The table lists the mean nearest-neighbour distance, maximum zone-centre phonon frequency without LO shift, band gap and density of 13 crystals of space group R3m that contain sulfur, calculated with PBE in VASP.

| crystal | mean nearest-neighbour distance (Å) | max. phonon at Γ, no LO shift (cm⁻¹) | band gap (eV) | density (g/cm³) |
|---|---|---|---|---|
| NaBiSeS | 2.913 | 215.8 | 1.284 | 5.5 |
| NaAsSeS | 2.714 | 255.3 | 0.934 | 3.9 |
| AlAgSeS | 2.338 | 510.3 | 0.000 | 4.2 |
| NaZrS2 | 2.676 | 329.3 | 0.000 | 3.6 |
| Hg5Te2Se2S | 2.712 | 229.1 | 0.000 | 7.4 |
| Zn4SeS3 | 2.369 | 320.7 | 1.442 | 4.3 |
| AgGaS2 | 2.456 | 349.4 | 0.599 | 5.1 |
| NaSbSeS | 2.855 | 225.1 | 0.828 | 4.3 |
| Mg5Se2S3 | 2.490 | 388.8 | 2.675 | 2.5 |
| Zn4CdSeS4 | 2.395 | 319.2 | 0.692 | 4.4 |
| Cd3Hg2Se2S3 | 2.602 | 268.8 | 0.000 | 5.9 |
| NaPSeS | 2.628 | 335.4 | 0.636 | 3.3 |
| Mg4Se3S | 2.542 | 358.6 | 2.570 | 2.9 |

The maximum zone-centre phonon frequency without LO shift ranges from 215.8 cm⁻¹ for NaBiSeS to 510.3 cm⁻¹ for AlAgSeS. Sorted by mean nearest-neighbour distance, the crystals fall roughly into the reverse order by maximum zone-centre phonon frequency without LO shift. A larger mean nearest-neighbour distance usually comes with a lower maximum zone-centre phonon frequency without LO shift.

Compare Mg4Se3S (mean nearest-neighbour distance 2.542 Å, maximum zone-centre phonon frequency without LO shift 358.6 cm⁻¹) with Zn4SeS3 (mean nearest-neighbour distance 2.369 Å, maximum zone-centre phonon frequency without LO shift 320.7 cm⁻¹). The mean nearest-neighbour distance is larger for Mg4Se3S, but the maximum zone-centre phonon frequency without LO shift is higher, contrary to the tendency. Likewise, NaPSeS has a larger mean nearest-neighbour distance than Zn4CdSeS4 (2.628 Å versus 2.395 Å), while the maximum zone-centre phonon frequency without LO shift of NaPSeS is higher (335.4 cm⁻¹ versus 319.2 cm⁻¹). The members of the series NaPSeS 335.4 cm⁻¹, NaAsSeS 255.3 cm⁻¹, NaSbSeS 225.1 cm⁻¹, NaBiSeS 215.8 cm⁻¹ differ in a single element, taken from successive periods of one group. The maximum zone-centre phonon frequency without LO shift drops from each member to the next.